### Density and shear modulus, calculated for crystals of three elements

This brief covers 9 crystals of three elements. Their density and shear modulus were calculated with MACE-MPA-0, run in MACE 0.3.16.

| crystal | structure | density (g/cm³) | shear modulus (GPa) |
|---|---|---|---|
| In4As3P | I-42m | 5.15 | 23 |
| MgSnS2 | P4/mmm | 3.94 | 22 |
| TiMoN | I-4m2 | 7.16 | 82 |
| Mg3TeSe2 | Cmc2_1 | 3.39 | 16 |
| GaIn6P7 | R3m | 4.46 | 29 |
| Fe4Ni3Pt | Cmmm | 10.18 | 77 |
| TiPt7Si8 | Pm | 11.16 | 64 |
| RbBiTe2 | P6_3/mmc | 5.71 | 12 |
| Zn3Ni12Ge | Im-3m | 8.83 | 66 |

Values of density range from 3.39 g/cm³ for Mg3TeSe2 to 11.16 g/cm³ for TiPt7Si8. On the whole, the shear modulus rises with the density.

Compare TiPt7Si8 with TiMoN: the density is 11.16 g/cm³ against 7.16 g/cm³, so higher for TiPt7Si8, while the shear modulus of TiPt7Si8 is lower, 64 GPa against 82 GPa. RbBiTe2 and MgSnS2 also run against the tendency. The density of RbBiTe2 is higher (5.71 g/cm³ versus 3.94 g/cm³), but its shear modulus is lower than that of MgSnS2 (12 GPa versus 22 GPa).